**Table of mean nearest-neighbour distance, shear modulus, formation energy and transverse speed of sound for crystals that contain indium**

This table holds mean nearest-neighbour distance, shear modulus, formation energy and transverse speed of sound for 10 crystals that contain indium. The values come from PBEsol calculations run in GPAW.

| crystal | structure | mean nearest-neighbour distance (Å) | shear modulus (GPa) | formation energy (eV/atom) | transverse speed of sound (km/s) |
|---|---|---|---|---|---|
| Sc5InN6 | P4/mmm | 2.22 | 149.4 | -1.6848 | 5.384 |
| InTe | Pnnm | 2.91 | 24.4 | -0.2706 | 1.867 |
| K2InAgCl6 | Fm-3m | 2.74 | 9.3 | -1.3735 | 1.713 |
| LaIn3 | Cu3Au type | 3.32 | 33.6 | -0.5325 | 2.081 |
| Al2GaInSb4 | Cm | 2.67 | 27.2 | -0.1090 | 2.344 |
| InCd2CuS4 | I-42m | 2.37 | 21.5 | -0.5747 | 2.102 |
| In3AuSb2Te2 | P-4m2 | 2.77 | 17.6 | -0.1286 | 1.653 |
| InSb | wurtzite | 2.81 | 20.6 | -0.0786 | 1.894 |
| InAg2Au | P-3m1 | 2.88 | 23.4 | 0.0119 | 1.395 |
| In3As2P | C222_1 | 2.58 | 28.1 | -0.2079 | 2.290 |

There is a tendency for the transverse speed of sound to be higher in crystals whose shear modulus is higher. An exception appears with InTe (shear modulus 24.4 GPa, transverse speed of sound 1.867 km/s) and InCd2CuS4 (shear modulus 21.5 GPa, transverse speed of sound 2.102 km/s): the crystal with the higher shear modulus, InTe, has the lower transverse speed of sound. Of all entries, Sc5InN6 has the highest transverse speed of sound (5.384 km/s) and InAg2Au the lowest transverse speed of sound (1.395 km/s).